## Computed minimum optical phonon frequency and minimum direct gap of crystals that contain bismuth

For 6 crystals that contain bismuth, I calculated the minimum optical phonon frequency and minimum direct gap with PBE+D4 in CP2K 2026.2, and the results are in the table below. Only the mean atomic mass is not a result of the calculations, since it follows from the formula.

| crystal | min. optical phonon at Γ (cm⁻¹) | minimum direct gap (eV) | mean atomic mass (u) |
|---|---|---|---|
| BaBiIO2 (Cmcm) | 56 | 3.2 | 101.04 |
| KBiS2 (R-3m) | 78 | 1.8 | 78.05 |
| KBiO2 (R-3m) | 41 | 1.7 | 70.02 |
| BiSbO4 (P2_1/c) | 47 | 1.3 | 65.79 |
| Al4BiSb3 (P-4m2) | 44 | 1.1 | 85.27 |
| AlBBiAs (P3m1) | 57 | 0.3 | 80.42 |

Between the mean atomic mass and the minimum optical phonon frequency there is no clear connection in these results. Of all the crystals here, KBiS2 has the highest minimum optical phonon frequency (78 cm⁻¹) and KBiO2 the lowest (41 cm⁻¹).